## Values of effective electron mass and effective hole mass in crystals that contain germanium

The effective electron mass and effective hole mass in this table rest on calculations with HSE06 in VASP 6.6.1 and cover 6 crystals that contain germanium. Before these calculations, a relaxation with PBEsol fixed the crystal structures. The formula of each crystal fixes its mean atomic mass, so this column is not a calculated result.

```
crystal       structure  electron mass (mₑ)  mean atomic mass (u)  hole mass (mₑ)
ZnCu2GeS4           I-4               0.219                    49           0.461
Zn2Cu4SiGeS8         C2               0.290                    46           0.597
Zn2GeO4          spinel               0.264                    38           1.168
MgZn3Ge2O8         R-3m               0.280                    35           1.177
GeO2           P4_12_12               0.444                    35           2.651
Mg2GeO4          spinel               0.346                    26           0.924
```

At 0.444 mₑ, the effective electron mass of GeO2 is the largest in the table. The smallest effective electron mass belongs to ZnCu2GeS4, with 0.219 mₑ. The table shows a tendency for the mean atomic mass to be lower when the effective electron mass is larger. Zn2Cu4SiGeS8 runs against this trend. Its effective electron mass is larger than that of Zn2GeO4 (0.290 mₑ against 0.264 mₑ), yet its mean atomic mass is higher (46 u against 38 u).

The calculations leave open whether all of these crystals can be made, and some of them exist only on paper.